Below are mean nearest-neighbour distance and surface energy of 10 films that contain tantalum, calculated with PET-OMat-S using UPET 0.3.1.

| crystal | crystal structure | film | mean nearest-neighbour distance (Å) | surface energy (J/m²) |
|---|---|---|---|---|
| TaW2Mo2(100) | C2/m | 12.9 Å | 2.67 | 3.420 |
| TaNb2N3(010) | Amm2 | 4.4 Å | 2.11 | 2.643 |
| TiTaCo2Si2(100) | Pmn2_1 | 5.5 Å | 2.38 | 2.635 |
| Ta2Co(101) | I4/mcm | 9.7 Å | 2.52 | 2.610 |
| TaNbRu2(110) | P4/mmm | 8.7 Å | 2.65 | 2.311 |
| TaWN2(11-20) | P-6m2 | 7.3 Å | 2.12 | 2.034 |
| TaAl2Ni(100) | I-4m2 | 5.6 Å | 2.59 | 1.853 |
| Ta2AsP(010) | Imm2 | 3.4 Å | 2.47 | 1.804 |
| Ta3SiGe5(001) | C2 | 6.7 Å | 2.65 | 1.444 |
| TaNbO5(010) | Cm | 3.8 Å | 1.87 | 0.523 |

Surface energy ranges from 0.523 J/m² for TaNbO5(010) up to 3.420 J/m² for TaW2Mo2(100). Across these crystals, knowing the mean nearest-neighbour distance says little about the surface energy. Similar mean nearest-neighbour distances (2.67 Å for TaW2Mo2(100), 2.65 Å for Ta3SiGe5(001)) do not bring similar surface energies here: 3.420 J/m² against 1.444 J/m².